We calculated the defect formation energy, maximum shift of a host atom and outward shift of the neighbours of 13 point defects in crystals that contain molybdenum with PBE+D3(BJ) in VASP 6.6.1 and list the results below.

```
crystal       crystal structure                                               defect  defect formation energy (eV)  max. shift of a host atom (Å)  mean outward shift of neighbours (Å)
WMoSe2S2                     Pm  Mo vacancy (next to 2 S and 4 Se), cell of 23 atoms                           5.5                           0.40                                   0.0
TiMoSeS3                   P3m1                         Ti vacancy, cell of 23 atoms                           5.3                           0.85                                  -0.2
Mo4Se7S                      Cm           Mo vacancy (site 3 of 4), cell of 23 atoms                           5.3                           0.51                                   0.0
TaMoSe2S2                  P3m1                         Ta vacancy, cell of 23 atoms                           4.4                           0.14                                   0.0
Mo2SeS3                    P3m1            S vacancy (site 2 of 3), cell of 23 atoms                           3.4                           0.04                                   0.0
W3MoSe8                   P-6m2           Se vacancy (site 1 of 4), cell of 35 atoms                           3.2                           0.09                                  -0.1
MoS2                   P6_3/mmc                   S-on-Mo antisite, cell of 24 atoms                           2.9                           0.05                                   0.0
WMo3Te5Se3                   Pm           Te vacancy (site 3 of 5), cell of 23 atoms                           2.9                           0.09                                   0.0
MoSeS                      P3m1           Se vacancy (site 3 of 4), cell of 35 atoms                           2.8                           0.04                                   0.0
WMo3Te2Se3S3                 Pm  Te vacancy (next to 1 Mo and 2 W), cell of 23 atoms                           2.3                           0.12                                  -0.1
TiMoS4                    P-6m2                  Mo-on-Ti antisite, cell of 24 atoms                           1.4                           0.02                                   0.0
NbWMo2S8                   P3m1     W-on-Mo antisite (site 1 of 2), cell of 36 atoms                           0.2                           0.01                                   0.0
TaMoS4                    P-6m2                  Ta-on-Mo antisite, cell of 24 atoms                          -0.5                           0.03                                   0.0
```

Crystals with a higher defect formation energy tend to have a larger maximum shift of a host atom as well. Compared with the Te vacancy in WMo3Te2Se3S3, the S vacancy in Mo2SeS3 has a higher defect formation energy (3.4 eV against 2.3 eV) but a smaller maximum shift of a host atom (0.04 Å against 0.12 Å), contrary to the trend.

Of the crystals listed, 9 contain selenium. Their defect formation energy averages 3.9 eV, that of the others 1.0 eV. The Mo vacancy in WMoSe2S2 has the highest defect formation energy in the table, at 5.5 eV, and the Ta-on-Mo antisite in TaMoS4 the lowest, at -0.5 eV.

All defects are taken as neutral, with energies for atoms exchanged with the pure elements.